## Table: maximum atomic spin moment and volume per atom of crystals that contain nickel

Using GPAW at the r2SCAN level, we calculated the maximum atomic spin moment and volume per atom of 12 crystals that contain nickel. The values are listed below. Note the mean atomic mass column: it comes straight from the formula rather than from the calculations.

```
crystal              mean atomic mass (u)  max. spin moment of an atom (μB)  volume per atom (Å³)
CsNiI3 (P6_3/mmc)                   114.5                               1.5                38.702
CoNi2Pt3Si3 (I-4m2)                  94.0                               1.3                14.493
Co6NiIr (P-6m2)                      75.6                               2.0                11.307
Mn2Ni5Pt (P4/mmm)                    74.8                               3.6                11.938
MnNi2Sb (Heusler)                    73.5                               3.8                13.719
Fe2Ni9Pt (Cmmm)                      69.6                               3.1                11.256
Co2Ni (CdI2 type)                    58.9                               1.9                10.700
Ta2NiO6 (Cmmm)                       57.4                               1.7                11.333
FeNi (CsCl type)                     57.3                               3.1                11.553
Fe8Ni3Cu (P-3m1)                     57.2                               2.9                11.736
NiO (rock salt)                      37.3                               1.7                 9.234
Li4NiRu3O8 (R-3m)                    32.4                               1.7                 9.209
```

At the top of the range for volume per atom is CsNiI3, with 38.702 Å³. At the bottom is Li4NiRu3O8, with 9.209 Å³. There is a general tendency for the mean atomic mass to rise with the volume per atom: a larger volume per atom mostly goes with a higher mean atomic mass. Fe8Ni3Cu and Fe2Ni9Pt go against this tendency. The volume per atom is larger for Fe8Ni3Cu (11.736 Å³) than for Fe2Ni9Pt (11.256 Å³), whereas the mean atomic mass of Fe8Ni3Cu, 57.2 u, is lower than that of Fe2Ni9Pt, 69.6 u.